We ran MACE-MPA-0 calculations in MACE 0.3.16 on 9 crystals that contain tin, and what you see in the table are the resulting mean nearest-neighbour distance, elastic constant C44 and elastic constant C12.

```
crystal	mean nearest-neighbour distance (Å)	C44 (GPa)	C12 (GPa)
Si7SnC8 (F-43m)	1.914	189.4	142.65
ZrCo2Sn2 (I4/mmm)	2.609	37.0	128.53
Zr2CoAuSn2 (R3m)	2.634	59.4	95.81
ZrHfSnPb3O9 (P3m1)	2.139	47.8	91.47
CdSnSeS (P4/mmm)	2.864	15.8	42.49
CrSn2 (P6_422)	2.971	9.7	38.44
SnPb3Te3S (P4/mmm)	3.106	12.1	38.36
Ba2ZrSnS6 (P4/mmm)	2.727	22.0	29.86
Sn8Sb4BrCl3 (R-3m)	3.098	8.7	27.46
```

The elastic constant C12 spans from 27.46 GPa for Sn8Sb4BrCl3 up to 142.65 GPa for Si7SnC8. If you sort by elastic constant C12, you'll see that the elastic constant C44 mostly goes up along with it, so a higher elastic constant C12 tends to come with a higher elastic constant C44.

If you compare CrSn2 with Ba2ZrSnS6, it goes against the trend. CrSn2 has the higher elastic constant C12 (38.44 GPa against 29.86 GPa), and still its elastic constant C44 (9.7 GPa) is lower than that of Ba2ZrSnS6 (22.0 GPa). Averaged over the 3 crystals that contain sulfur, the elastic constant C12 is 36.90 GPa, while the others come to 87.39 GPa.